Results for crystals of space group P6_3mc, volume per atom and density

Calculated here with CHGNet 0.3.0 in the chgnet package: volume per atom and density of 11 crystals of space group P6_3mc, one row per crystal. Unlike the other columns, the mean atomic mass was not obtained from the calculations. It follows from the formula.

| crystal | mean atomic mass (u) | volume per atom (Å³) | density (g/cm³) |
|---|---|---|---|
| HgS | 116.3 | 27.00 | 7.15 |
| ZnSe | 72.2 | 23.69 | 5.06 |
| MgS | 28.2 | 23.07 | 2.03 |
| Ti3VO8 | 26.9 | 11.52 | 3.87 |
| SiSn | 73.4 | 27.78 | 4.39 |
| HfSiC2 | 57.6 | 12.73 | 7.52 |
| WSiC2 | 59.0 | 11.53 | 8.49 |
| TiC | 29.9 | 12.01 | 4.14 |
| TiSiC2 | 25.0 | 11.59 | 3.58 |
| CdS | 72.2 | 26.20 | 4.58 |
| SiC | 20.0 | 10.50 | 3.17 |

Set side by side, mean atomic mass and density mostly move in the same direction, a higher mean atomic mass going with a higher density. Not every pair follows the tendency. The mean atomic mass of SiSn is higher than that of HfSiC2 (73.4 u versus 57.6 u), while its density of 4.39 g/cm³ is lower than the 7.52 g/cm³ of HfSiC2. Density of SiSn is below that of HfSiC2 in spite of heavier atoms, because each atom of SiSn occupies more volume, 27.78 Å³ versus 12.73 Å³. Of all entries, WSiC2 comes out with the highest density (8.49 g/cm³) and MgS with the lowest density (2.03 g/cm³).